Calculations with PBE in SIESTA yield the densities of states near the Fermi level of 15 crystals that contain carbon, which the table collects. Relaxation of the crystal structures had been done with PBEsol before the present calculations. Mean atomic masses are given by the formula of each crystal and are not calculated results.

```
crystal      structure  DOS within 0.2 eV of the Fermi level (states/eV per atom)  mean atomic mass (u)
Si5C3             Amm2                                                      0.242                  22.1
Si3GeC              Cm                                                      0.044                  33.8
Cr2C             P-3m1                                                      0.712                  38.7
YNi2B2C         I4/mmm                                                      0.480                  40.0
Ti2RuC        P6_3/mmc                                                      0.686                  52.2
Nb4CN3           P-3m1                                                      0.362                  53.2
ScTaC2        P6_3/mmc                                                      0.143                  62.5
Hf2TiNbC4         C2/m                                                      0.230                  68.2
ZrVWC2             R3m                                                      0.326                  70.0
Mn3In2Ru3C2       P4mm                                                      0.571                  72.2
TaNbC2            R-3m                                                      0.334                  74.5
Ta3VC2N2          P3m1                                                      0.581                  80.7
Ta3CN2            Amm2                                                      0.217                  97.1
TaWCN              R3m                                                      0.313                  97.7
HfWC              P3m1                                                      0.329                 124.8
```

With 0.712 states/eV per atom, Cr2C has the highest density of states near the Fermi level of all, while the density of states near the Fermi level of Si3GeC, 0.044 states/eV per atom, is the lowest in the table. No tendency connects the density of states near the Fermi level with the mean atomic mass among these crystals. For TaNbC2 and HfWC, the density of states near the Fermi level is almost the same (0.334 states/eV per atom and 0.329 states/eV per atom), while the mean atomic mass is 74.5 u for the first and 124.8 u for the second.